Minimum optical phonon frequency, mean nearest-neighbour distance and formation energy of crystals that contain silicon

We calculated the minimum optical phonon frequency, mean nearest-neighbour distance and formation energy of 14 crystals that contain silicon at the PET-MAD-S 1.6 level with UPET 0.3.1. The values are listed in the table below.

```
crystal      structure  min. optical phonon at Γ (cm⁻¹)  mean nearest-neighbour distance (Å)  formation energy (eV/atom)
W2MoSi3C3         I4mm                           -208.1                                2.004                       0.351
SiSn3Se8          C2/m                           -124.5                                2.545                      -0.215
Ag2HgSi          F-43m                            -95.1                                2.890                       0.424
ZrHf3Si4          Pmmm                            -64.7                                2.692                      -0.471
ZrVSi2            Immm                             13.6                                2.568                      -0.324
SiPb3             P3m1                             14.9                                2.767                       0.355
Pd2SiGe           P2_1                             63.1                                2.494                      -0.316
ZrSi3           I4/mmm                             66.1                                2.667                      -0.189
TaWSi             P3m1                             80.3                                2.579                       0.178
SiGe2            I-4m2                             85.5                                2.413                       0.006
Ta2W2Si5Ge3         Pm                            116.4                                2.639                      -0.184
TaSi4C5           Imm2                            139.3                                1.912                      -0.168
TiTaMoSi6           P2                            151.9                                2.533                      -0.468
W2Si3Ge           Amm2                            154.0                                2.604                      -0.179
```

The data do not reveal any clear connection between the minimum optical phonon frequency and the formation energy. Averaged over the 3 crystals that contain zirconium, the formation energy is -0.328 eV/atom. For the other crystals the average is -0.020 eV/atom. The values of formation energy span the interval between -0.471 eV/atom, for ZrHf3Si4, and 0.424 eV/atom, for Ag2HgSi. Any negative phonon frequency in the table should be read as an imaginary one, indicating that the structure is not stable as given.